### Tabulated transverse speed of sound and band gap of crystals that contain zirconium

Calculations with optB88-vdW in SIESTA 5.4.2 provided the transverse speed of sound and band gap of 6 crystals that contain zirconium, which are listed in the table below. Unlike the other columns, the mean atomic mass is obtained from the formula rather than from the calculations.

```
crystal	mean atomic mass (u)	transverse speed of sound (km/s)	band gap (eV)
ZrTiN2 (P4/mmm)	41.78	5.1	0.00
ZrN (rock salt)	52.62	4.5	0.00
ZrHfN2 (P4/mmm)	74.43	3.8	0.00
Ba2ZrPbO6 (Fm-3m)	66.91	3.4	1.69
ZrO2 (fluorite)	41.07	4.3	3.26
ZrO2 (P4_2/nmc)	41.07	3.2	3.92
```

Crystals with a higher transverse speed of sound tend to have a smaller band gap. One counterexample is ZrO2 (fluorite), whose transverse speed of sound of 4.3 km/s is higher than that of ZrHfN2 (3.8 km/s). Its band gap of 3.26 eV is nevertheless larger than the 0.00 eV found for ZrHfN2. The 3 crystals that contain oxygen have a mean transverse speed of sound of 3.6 km/s, while the others average 4.5 km/s. Among these crystals, ZrTiN2 has the highest transverse speed of sound, at 5.1 km/s, and ZrO2 (P4_2/nmc) the lowest, at 3.2 km/s.